Using HSE03 as implemented in VASP, we computed the net spin moment per atom and band gap of 9 crystals that contain oxygen. The table below summarizes these values. The calculations start from structures that had already been relaxed with r2SCAN. These results do not indicate whether each crystal can be made in practice, and some of the structures exist only on paper.

```
crystal             net moment per atom (μB)  band gap (eV)
ZrMnO3 (R-3)                           0.000           4.25
LaCrTeO6 (P-31c)                       0.333           3.84
Sr3Mn2O8 (R-3m)                        0.308           2.90
MnSnO3 (R-3)                           0.000           2.12
NaNiO2 (C2/m)                          0.250           1.58
BaCaCoWO6 (F-43m)                      0.300           0.00
Ba2CoWO6 (Fm-3m)                       0.300           0.00
Ba2NbRuO6 (P4/mmm)                     0.112           0.00
Y3TiO6 (P-62m)                         0.093           0.00
```

Within this table, the band gap and the net spin moment per atom show no clear relation to each other. For the 3 crystals that contain manganese, the mean net spin moment per atom comes to 0.103 μB, against 0.231 μB for all others.